This table gathers the defect formation energy, density of states near the Fermi level and maximum shift of a host atom of 6 point defects in crystals that contain germanium, all computed at the rVV10 level with the unnamed plane-wave code.

| crystal | crystal structure | defect | defect formation energy (eV) | DOS within 0.4 eV of the Fermi level (states/eV per atom) | max. shift of a host atom (Å) |
|---|---|---|---|---|---|
| GeSn5C4 | R3m | C vacancy (site 4 of 4), cell of 29 atoms | -0.90 | 0.24 | 0.22 |
| Ge3Bi2Te6 | R3m | Ge vacancy (site 2 of 3), cell of 32 atoms | 0.89 | 0.24 | 0.20 |
| Sc2GeTe2Se2 | R3m | Se-on-Ge antisite, cell of 28 atoms | 0.75 | 0.26 | 0.27 |
| Ge2SnSb2Te6 | R3m | Te vacancy (site 6 of 6), cell of 32 atoms | 1.95 | 0.34 | 0.41 |
| GaGe2SbTe5 | P3m1 | F interstitial, cell of 37 atoms | -2.45 | 0.34 | 1.02 |
| InGe2SbTe5 | P3m1 | O interstitial, cell of 37 atoms | -0.64 | 0.35 | 1.05 |

Read row by row, the table suggests that the maximum shift of a host atom mostly follows the density of states near the Fermi level upward. Separating out the 3 crystals that contain antimony gives an average density of states near the Fermi level of 0.34 states/eV per atom for this group and 0.25 states/eV per atom for all others.